Here we compare 6 crystals that contain oxygen. We calculate their net spin moments per atom with LDA, using VASP 6.6.1. PBE+D3(BJ) supplies the relaxed structures on which these calculations rest. We obtain the mean atomic mass from the formula alone, not from the calculations.

```
crystal   structure  net moment per atom (μB)  mean atomic mass (u)
VO2       CdI2 type                     0.334                    28
CoO2      CdI2 type                     0.241                    30
Co5BiO12       C2/m                     0.174                    39
Co5SbO12       C2/m                     0.172                    34
CoNiO4         P2/m                     0.148                    30
RuWO4         P-6m2                     0.084                    58
```

VO2 has the largest net spin moment per atom in the table, 0.334 μB, and RuWO4 has the smallest net spin moment per atom, 0.084 μB. Crystals with a larger net spin moment per atom mostly have a lower mean atomic mass. Compare Co5BiO12 and CoNiO4. The net spin moment per atom of Co5BiO12 is larger, 0.174 μB against 0.148 μB, but its mean atomic mass is higher: 39 u against 30 u.